Calculated values, SevenNet-l3i5 in SevenNet 0.13.0: maximum zone-centre phonon frequency without LO shift and minimum optical phonon frequency for 6 crystals of space group Pmmm, one row per crystal. The mean atomic mass is fixed by the formula, so it is not part of the calculated results.

| crystal | mean atomic mass (u) | max. phonon at Γ, no LO shift (cm⁻¹) | min. optical phonon at Γ (cm⁻¹) |
|---|---|---|---|
| Pd3Pt3Si2 | 120.1 | 235 | -118 |
| Cd3Ni3Au2 | 113.4 | 195 | 55 |
| Cd3TeC | 95.4 | 574 | -35 |
| CoCuRu2 | 81.2 | 246 | 30 |
| TiNbGa2 | 70.1 | 264 | 60 |
| FeCoNi2 | 58.0 | 285 | 104 |

I see a tendency for the minimum optical phonon frequency to be lower where the mean atomic mass is higher. One exception is Cd3Ni3Au2: its mean atomic mass is higher than that of Cd3TeC (113.4 u against 95.4 u), yet its minimum optical phonon frequency is higher (55 cm⁻¹ against -35 cm⁻¹). The minimum optical phonon frequency of FeCoNi2, 104 cm⁻¹, is the highest minimum optical phonon frequency here, while that of Pd3Pt3Si2, -118 cm⁻¹, is the lowest minimum optical phonon frequency. In the phonon table below, a negative frequency stands for an imaginary one. I read any such entry as a sign that the structure is not stable in this form.